## Values of surface energy and density of states near the Fermi level for films that contain tungsten

This table contains calculated surface energy and density of states near the Fermi level for 6 films that contain tungsten. Method: PBE. Code: FLEUR MaX-R8.1.

<table>
<tr><th>crystal</th><th>crystal structure</th><th>film</th><th>surface energy (J/m²)</th><th>DOS within 0.2 eV of the Fermi level (states/eV per atom)</th></tr>
<tr><td>WSi2(100)</td><td>I4/mmm</td><td>6.5 Å</td><td>2.7</td><td>0.7</td></tr>
<tr><td>TiW2(100)</td><td>Fmmm</td><td>9.5 Å</td><td>3.1</td><td>1.2</td></tr>
<tr><td>WMoSi4(100)</td><td>C2/m</td><td>15.8 Å</td><td>2.4</td><td>0.3</td></tr>
<tr><td>CrW4(0001)</td><td>R-3m</td><td>13.5 Å</td><td>3.7</td><td>0.7</td></tr>
<tr><td>WMo2(001)</td><td>Fmmm</td><td>6.7 Å</td><td>3.0</td><td>1.0</td></tr>
<tr><td>WMo(100)</td><td>Cmmm</td><td>4.8 Å</td><td>3.8</td><td>2.0</td></tr>
</table>

- Crystals with a higher density of states near the Fermi level tend to have a higher surface energy.
- A deviation: WMo2(001) has density of states near the Fermi level 1.0 states/eV per atom and surface energy 3.0 J/m², while CrW4(0001) has density of states near the Fermi level 0.7 states/eV per atom and surface energy 3.7 J/m². Although the density of states near the Fermi level of WMo2(001) is higher, its surface energy is lower.
- Of the crystals listed, WMo(100) has the highest surface energy (3.8 J/m²) and WMoSi4(100) the lowest (2.4 J/m²).